This memo covers 11 point defects in crystals that contain gallium. For each one the table gives the maximum shift of a host atom and defect formation energy, calculated with SevenNet-l3i5 in SevenNet.

```
crystal      crystal structure                                                                    defect  max. shift of a host atom (Å)  defect formation energy (eV)
GaInN2                     R3m                                         In interstitial, cell of 29 atoms                            2.0                          4.91
GaAl3N4                   P3m1  N interstitial, +3% biaxial strain in the (0001) plane, cell of 33 atoms                            0.7                          3.40
LiGaAsI                    R3m                                              As vacancy, cell of 27 atoms                            0.3                          2.34
Ga3PO7                     R3m                                          O interstitial, cell of 34 atoms                            0.7                          2.29
Al5GaN6                     Cm                         Ga-on-Al antisite (site 3 of 5), cell of 36 atoms                            0.1                          1.92
Al2GaIn3As6               P3m1                         Ga-on-As antisite (site 2 of 6), cell of 36 atoms                            0.2                          1.56
ZnGaAgSe3                   Cm                                       Se-on-Ag antisite, cell of 36 atoms                            0.3                          1.06
GaSb3Te2Se4                  –                 Te-on-Sb antisite (next to 6 Se), sheet, cell of 20 atoms                            0.1                          0.71
Ga3In5N8                   P-4                                          H interstitial, cell of 33 atoms                            0.2                          0.48
Ga2SbAs                    R3m                                       Sb-on-As antisite, cell of 28 atoms                            0.1                          0.40
GaInO3                     R3c                                       Ga-on-In antisite, cell of 40 atoms                            0.2                         −0.42
```

The data show a positive link between defect formation energy and maximum shift of a host atom, although some crystals may not follow it. An example against the trend: the Ga-on-Al antisite in Al5GaN6 has a higher defect formation energy than the H interstitial in Ga3In5N8, 1.92 eV compared with 0.48 eV, and still a smaller maximum shift of a host atom, 0.1 Å compared with 0.2 Å. The defects are neutral, and their energies are for atoms exchanged with the pure elements.